This table covers 17 crystals of space group P4/mmm. It shows the density, elastic constant C44, Young's modulus and elastic constant C13 of each. The values were computed with MACE-MPA-0, using MACE.

| crystal | density (g/cm³) | C44 (GPa) | Young's modulus (GPa) | C13 (GPa) |
|---|---|---|---|---|
| FeSn2 | 7.928 | 14.76 | 67 | 16 |
| MoSO6 | 3.921 | 79.89 | 305 | 26 |
| BaNbPO2 | 5.524 | 34.42 | 130 | 34 |
| Ba2MnNiO6 | 6.146 | 74.31 | 163 | 62 |
| Eu2ZrTiO6 | 6.602 | 79.04 | 232 | 88 |
| KLaCr2O6 | 5.281 | 76.20 | 180 | 101 |
| MgZrAl2O6 | 4.527 | 113.46 | 304 | 111 |
| MgTiAl2O6 | 3.861 | 106.77 | 285 | 111 |
| TiZnCo6C2 | 7.834 | 66.91 | 239 | 122 |
| LaYAl2O6 | 5.870 | 135.95 | 305 | 122 |
| Mn2CoNi | 7.698 | 127.44 | 212 | 126 |
| La2MnAlO6 | 6.489 | 101.12 | 229 | 128 |
| Co4Ni4CN | 8.112 | 57.57 | 215 | 132 |
| ZnCr2Ni3 | 8.316 | 131.57 | 225 | 133 |
| CrIr | 15.227 | 196.20 | 428 | 158 |
| Ti5Ir3 | 11.201 | 90.09 | 194 | 175 |
| TiRu2W | 12.403 | 122.90 | 320 | 219 |

The density mostly grows with the elastic constant C13. A few crystals may break this pattern. An exception: MgZrAl2O6 has an elastic constant C13 of 111 GPa, above the 16 GPa of FeSn2. Its density, 4.527 g/cm³, is lower than the 7.928 g/cm³ of FeSn2. The density ranges from 3.861 g/cm³ to 15.227 g/cm³. The low end is MgTiAl2O6. The high end is CrIr.